What follows is a table of 11 point defects in crystals that contain oxygen together with their maximum gap near the Fermi level and maximum atomic spin moment, each value calculated with LDA in VASP. Before these calculations, the crystal structures had been relaxed with a different method, r2SCAN.

```
crystal  crystal structure                                      defect  max. gap near the Fermi level (eV)  max. spin moment of an atom (μB)
CaMoO4              I4_1/a                   V-doped, cell of 48 atoms                                 3.2                             0.152
TiO2              I4_1/amd                  Ag-doped, cell of 30 atoms                                 1.0                             0.301
ZrO2              I4_1/amd                   N-doped, cell of 30 atoms                                 2.5                             0.480
ZnSiO3                Imm2                                     5.56% N                                 1.9                             0.449
LaAlO3                R-3c                  Hg-doped, cell of 70 atoms                                 3.3                             0.231
Bi2SeO2             I4/mmm                  Re-doped, cell of 45 atoms                                 0.3                             1.365
SrSiO3                C2/c                   B-doped, cell of 30 atoms                                 4.0                             0.368
Ga4CdO7               C2/c                  Ni-doped, cell of 24 atoms                                 0.5                             1.799
BiFeO3                 R3c                  Au-doped, cell of 40 atoms                                 0.4                             3.511
ZrSiO4              I4_1/a                  In-doped, cell of 60 atoms                                 4.1                             0.063
K3NbO8               I-42m  K vacancy (12-fold site), cell of 23 atoms                                 2.6                             0.099
```

For most pairs of crystals in the table, the one whose maximum gap near the Fermi level is larger has the smaller maximum atomic spin moment. The tendency does not hold for B-doped SrSiO3 and the K vacancy in K3NbO8. Here the crystal with the larger maximum gap near the Fermi level is B-doped SrSiO3 (4.0 eV against 2.6 eV), but the maximum atomic spin moment of B-doped SrSiO3 (0.368 μB) is larger than that of the K vacancy in K3NbO8 (0.099 μB). A mean maximum gap near the Fermi level of 3.3 eV is found for the 3 crystals that contain silicon, and one of 1.7 eV for the remaining crystals. Looking at the maximum gap near the Fermi level column, In-doped ZrSiO4 stands at the top with 4.1 eV, whereas Re-doped Bi2SeO2, at 0.3 eV, has the smallest maximum gap near the Fermi level of the table.